Calculations with PBEsol in the unnamed code supplied the density, minimum direct gap, longitudinal speed of sound and bulk modulus of the 9 crystals that contain arsenic shown in the table. The results say nothing about whether all of these crystals can be produced, and some are purely hypothetical.

```
crystal	structure	density (g/cm³)	minimum direct gap (eV)	longitudinal speed of sound (km/s)	bulk modulus (GPa)
Al3Sb2As	P3m1	4.096	0.28	4.91	58.2
Ba8As4H2O	I4/mmm	5.276	0.56	3.55	39.6
FeAsI	Pmn2_1	7.617	0.61	4.96	96.7
Al2CuAsS2	I-4m2	3.631	0.87	6.02	83.5
Al3Ga2As5	R3m	4.338	0.95	5.38	71.2
AlGa5As3P3	Cm	4.484	1.04	5.58	77.0
Ga5AsP4	Imm2	4.415	1.44	5.82	81.6
CaMg2As2	P-3m1	3.461	1.59	5.48	53.1
Sr6Li2SbAsO12	R-3	5.239	3.47	5.75	101.4
```

In most pairs of crystals, the one whose minimum direct gap is larger also has the higher longitudinal speed of sound. One departure from the trend concerns CaMg2As2 and Al2CuAsS2. The minimum direct gap is 1.59 eV for CaMg2As2 and 0.87 eV for Al2CuAsS2, while the longitudinal speed of sound is 5.48 km/s and 6.02 km/s respectively, so the longitudinal speed of sound of CaMg2As2 is lower. Of all entries, the highest longitudinal speed of sound belongs to Al2CuAsS2 (6.02 km/s) and the lowest longitudinal speed of sound to Ba8As4H2O (3.55 km/s).